Calculated density and volume per atom of crystals of space group Fm-3m that contain platinum

This table covers 7 crystals of space group Fm-3m that contain platinum. For each crystal it gives the density and volume per atom. The values come from calculations with PBE in the unnamed plane-wave code.

```
crystal      density (g/cm³)  volume per atom (Å³)
CaPtCl6                 2.84                  32.8
Cs2CaPtC6N6             2.80                  24.4
Rb2AuPtC6N6             3.13                  23.9
Pt                     17.38                  18.6
Al2Pt                   7.87                  17.5
Pt6IrGe                19.26                  15.5
PtIr3                  21.01                  15.2
```

No crystal in the table has a density above that of PtIr3, which is 21.01 g/cm³. No crystal has one below that of Cs2CaPtC6N6, which is 2.80 g/cm³. As a rule, a larger volume per atom goes with a lower density in this table. The tendency does not hold for CaPtCl6 and Cs2CaPtC6N6. The volume per atom of CaPtCl6 is 32.8 Å³, that of Cs2CaPtC6N6 is 24.4 Å³. The density of CaPtCl6 is 2.84 g/cm³, that of Cs2CaPtC6N6 is 2.80 g/cm³, so it is higher for CaPtCl6.

With PBE, calculated volumes usually come out slightly above measured values. As a result, densities come out slightly low.